# A table of crystals of space group I-4 with their volume per atom, minimum direct gap and density

Below are 13 crystals of space group I-4. Their volume per atom, minimum direct gap and density come from PBEsol calculations carried out in VASP.

| crystal | volume per atom (Å³) | minimum direct gap (eV) | density (g/cm³) |
|---|---|---|---|
| VBO4 | 15.079 | 2.958 | 2.31 |
| GaAsS4 | 23.180 | 1.957 | 3.26 |
| SnSiO4 | 17.868 | 3.503 | 3.26 |
| K2BaGeO4 | 19.925 | 2.980 | 3.67 |
| AlGaIn2P4 | 22.640 | 1.428 | 4.13 |
| Mg4HgTe5 | 33.620 | 1.635 | 4.62 |
| ZrSnSe4 | 30.363 | 1.064 | 4.79 |
| CaIn2Se4 | 28.010 | 1.693 | 4.96 |
| HfZnCu2S4 | 19.237 | 1.593 | 5.39 |
| SrCaNbGaO6 | 11.824 | 3.649 | 5.43 |
| AlGa4N5 | 11.181 | 2.184 | 5.58 |
| ZrHf2TiSe8 | 22.863 | 0.220 | 6.83 |
| CaZrHfPbO6 | 13.289 | 3.334 | 7.66 |

The volume per atom and the minimum direct gap tend to move in opposite directions: a larger volume per atom usually means a smaller minimum direct gap. For SnSiO4 and AlGa4N5, the volume per atom is 17.868 Å³ and 11.181 Å³, and the minimum direct gap is 3.503 eV and 2.184 eV. Here the crystal with the larger volume per atom has the larger minimum direct gap, against the tendency.

The 5 crystals that contain oxygen have a mean minimum direct gap of 3.285 eV, the others one of 1.472 eV. GaAsS4 and ZrHf2TiSe8 show that a similar volume per atom need not mean a similar minimum direct gap. The volumes per atom are 23.180 Å³ and 22.863 Å³, the minimum direct gaps 1.957 eV and 0.220 eV. Of all entries, SrCaNbGaO6 has the largest minimum direct gap (3.649 eV) and ZrHf2TiSe8 has the smallest (0.220 eV).